**Table of volume per atom and Poisson's ratio for crystals of space group P-4m2**

Listed here are 6 crystals of space group P-4m2 with their volume per atom and Poisson's ratio. The values come from calculations with PET-OMat-S, run in UPET.

| crystal | volume per atom (Å³) | Poisson's ratio |
|---|---|---|
| Si14GeSn | 21.4 | 0.2200 |
| InBP2 | 18.0 | 0.2819 |
| InBAs2 | 20.9 | 0.2982 |
| Mg3Zn3Se4S2 | 24.0 | 0.3195 |
| InBSb2 | 26.5 | 0.3223 |
| MgMnTe2 | 33.2 | 0.3613 |

Crystals with a higher Poisson's ratio tend to have a larger volume per atom as well. Against the trend, InBP2 combines a higher Poisson's ratio than Si14GeSn (0.2819 versus 0.2200) with a smaller volume per atom (18.0 Å³ versus 21.4 Å³). Of the crystals listed, MgMnTe2 has the highest Poisson's ratio, 0.3613, and Si14GeSn the lowest, 0.2200.